Results for crystals that contain oxygen: net spin moment per atom and band gap

Below are the net spin moment per atom and band gap of 9 crystals that contain oxygen. They were calculated, not measured. The method was HSE06, and the program was the unnamed code. The column of mean atomic mass was not calculated. It is derived from each formula.

| crystal | mean atomic mass (u) | net moment per atom (μB) | band gap (eV) |
|---|---|---|---|
| Lu2NiO4 (I4/mmm) | 67.5 | 0.00 | 2.87 |
| Ba2LaRuO6 (P-1) | 61.1 | 0.30 | 2.21 |
| BaCaInRuO6 (F-43m) | 48.9 | 0.30 | 2.39 |
| BaCaRuBO6 (F-43m) | 38.5 | 0.30 | 1.45 |
| SrCoGe2O6 (C2/c) | 38.8 | 0.30 | 3.54 |
| VWO4 (Pmn2_1) | 49.8 | 0.35 | 0.00 |
| MnCu3O4 (Fmmm) | 38.7 | 0.50 | 0.00 |
| BaSr2Fe3O9 (P-3m1) | 41.6 | 0.80 | 0.00 |
| MnO (P4_2/mmc) | 35.5 | 2.47 | 0.00 |

The net spin moment per atom ranges from 0.00 μB for Lu2NiO4 to 2.47 μB for MnO. Crystals with a larger band gap mostly have a smaller net spin moment per atom. Compare SrCoGe2O6 with Lu2NiO4. SrCoGe2O6 has the larger band gap of the two, 3.54 eV against 2.87 eV. Its net spin moment per atom is still larger, 0.30 μB against 0.00 μB. This pair is an exception.